## Calculated volume per atom and density of crystals of the Cu3Au type that contain arsenic

I calculated the volume per atom and density of 11 crystals of the Cu3Au type that contain arsenic with PBE in VASP 6.6.1 and list the results in the table below. Unlike the other columns, the mean atomic mass requires no calculation and is derived from the formula alone. The densities from PBE should be read as slightly low, since this method usually gives slightly larger volumes than measured.

| crystal | volume per atom (Å³) | density (g/cm³) | mean atomic mass (u) |
|---|---|---|---|
| B3As | 9.7 | 4.6 | 27 |
| AsO3 | 9.7 | 5.3 | 31 |
| Ca3As | 28.7 | 2.8 | 49 |
| BAs3 | 16.9 | 5.8 | 59 |
| MgAs3 | 19.5 | 5.3 | 62 |
| Zn3As | 16.7 | 6.7 | 68 |
| AsSe3 | 20.3 | 6.4 | 78 |
| CsAs3 | 26.3 | 5.7 | 89 |
| Ru3As | 14.2 | 11.0 | 95 |
| BiAs3 | 22.5 | 8.0 | 108 |
| Sb3As | 25.5 | 7.2 | 110 |

In terms of density, Ru3As (11.0 g/cm³) and Ca3As (2.8 g/cm³) mark the two ends of the set. Crystals with a higher mean atomic mass tend to have a higher density as well. Compare CsAs3 and Zn3As. The mean atomic mass of CsAs3 is higher (89 u against 68 u), but its density is lower (5.7 g/cm³ against 6.7 g/cm³), contrary to the tendency. Density is the mean atomic mass divided by the volume per atom. Thus CsAs3, with a volume per atom of 26.3 Å³ against 16.7 Å³ for Zn3As, ends up less dense although its atoms are heavier.